The table lists formation energy, elastic constant C44 and lattice parameter c for 11 crystals of space group P-62m that contain silicon. I calculated every value with PBEsol, running the unnamed code.

| crystal | formation energy (eV/atom) | C44 (GPa) | c (Å) |
|---|---|---|---|
| Cu2Si | −0.05 | 15.4 | 2.6307 |
| Fe6Si2B | −0.41 | 148.9 | 2.8797 |
| W6Si2Ge | 0.04 | 111.5 | 3.0618 |
| HfMoSi | −0.68 | 118.0 | 3.4271 |
| TiTaSi | −0.67 | 121.8 | 3.5223 |
| Ti3Nb3SiGe2 | −0.67 | 108.0 | 3.5685 |
| HfTiSi | −0.81 | 116.9 | 3.6154 |
| TaPdSi | −0.62 | 131.6 | 3.7870 |
| ZrPdSi | −1.04 | 114.1 | 3.8535 |
| ScPdSi | −1.04 | 88.9 | 3.9092 |
| HfIrSi | −1.10 | 113.4 | 3.9235 |

Looking at formation energy, W6Si2Ge comes out highest at 0.04 eV/atom and HfIrSi lowest at −1.10 eV/atom. On the whole, the lattice parameter c falls as the formation energy rises in this table. TaPdSi and HfMoSi go the other way. The formation energy is −0.62 eV/atom for TaPdSi and −0.68 eV/atom for HfMoSi, so higher for TaPdSi, but the lattice parameter c of TaPdSi is larger, 3.7870 Å against 3.4271 Å. A mean formation energy of −0.90 eV/atom holds for the 3 crystals that contain palladium, compared with −0.54 eV/atom for the others.